Calculated ionisation energy and electron affinity for films that contain nitrogen

This table contains 6 films that contain nitrogen with their ionisation energy and electron affinity, calculated with vdW-DF in SIESTA 5.4.2. All structures had been relaxed beforehand using PBEsol.

```
crystal         crystal structure                   film  ionisation energy (eV)  electron affinity (eV)
ScAlGaN3(110)                I4mm                  6.5 Å                    4.14                    2.56
SrZn2N2(110)                 P2/m                 10.2 Å                    2.60                    2.57
Sc2AlN3(10-10)              P-3m1                 10.7 Å                    3.77                    2.82
GaAlN2(11-20)                P3m1                  7.9 Å                    5.73                    3.45
AlGaPN(11-20)                   –  8 Å, N at the surface                    4.96                    4.75
B2PN(11-20)                   R3m                  7.2 Å                    5.18                    4.78
```

In most cases, the higher the ionisation energy, the larger the electron affinity. ScAlGaN3(110) and SrZn2N2(110) do not follow this tendency. The ionisation energy of ScAlGaN3(110) is higher (4.14 eV vs. 2.60 eV), yet its electron affinity is smaller than that of SrZn2N2(110) (2.56 eV vs. 2.57 eV).